# Calculated Young's modulus, longitudinal speed of sound and elastic constant C11 of crystals of three elements

Each row of the table is one of 9 crystals of three elements. The Young's modulus, longitudinal speed of sound and elastic constant C11 are given for each. The calculations used rSCAN and were run in GPAW 26.7.0.

| crystal | Young's modulus (GPa) | longitudinal speed of sound (km/s) | C11 (GPa) |
|---|---|---|---|
| TiNiGe (half-Heusler) | 237.5 | 6.54 | 271 |
| TiNiSn (half-Heusler) | 194.7 | 5.74 | 248 |
| TiPdGe (half-Heusler) | 148.5 | 5.53 | 193 |
| LiZnP (half-Heusler) | 135.8 | 6.32 | 140 |
| Al4AsP3 (I-42m) | 126.5 | 7.53 | 133 |
| LiZnAs (half-Heusler) | 111.7 | 5.10 | 115 |
| Sr3PbO (Pm-3m) | 85.6 | 4.01 | 85 |
| NaLiS (half-Heusler) | 39.5 | 5.61 | 68 |
| CsLiSe (P4/nmm) | 31.0 | 2.98 | 39 |

The longitudinal speed of sound and the Young's modulus tend to rise together in this table. A crystal with a higher longitudinal speed of sound will most often have a higher Young's modulus. A few may break the pattern. The trend does not hold for every pair. Compare Al4AsP3 with TiNiSn. The longitudinal speed of sound of Al4AsP3 is 7.53 km/s, that of TiNiSn is 5.74 km/s. But the Young's modulus of Al4AsP3 is lower, at 126.5 GPa against 194.7 GPa. Another exception is NaLiS compared with LiZnAs. The longitudinal speed of sound of NaLiS is higher (5.61 km/s vs. 5.10 km/s). Its Young's modulus, however, is lower (39.5 GPa vs. 111.7 GPa). In this set, Al4AsP3 has the highest longitudinal speed of sound: 7.53 km/s. CsLiSe lies at the other end, with 2.98 km/s.